The table lists the density of states near the Fermi level and formation energy of 7 crystals of three elements. We calculate all values with WC in SIESTA.

| crystal | structure | DOS within 0.2 eV of the Fermi level (states/eV per atom) | formation energy (eV/atom) |
|---|---|---|---|
| ZrHf2C3 | I4/mmm | 0.1 | -1.037 |
| GaAg3O3 | R32 | 0.6 | -0.495 |
| AlGaAu | half-Heusler | 0.3 | -0.306 |
| Zn2TeSe | P4/mmm | 0.4 | -0.245 |
| CuAuSn2 | Pnnm | 0.3 | -0.068 |
| NaInSi | P4/nmm | 0.2 | 0.036 |
| TaSbSe5 | I4mm | 0.5 | 0.118 |

For this set of crystals, knowing the formation energy tells us little about the density of states near the Fermi level. Of all the crystals here, TaSbSe5 shows the highest formation energy, at 0.118 eV/atom, while ZrHf2C3 shows the lowest formation energy, at -1.037 eV/atom.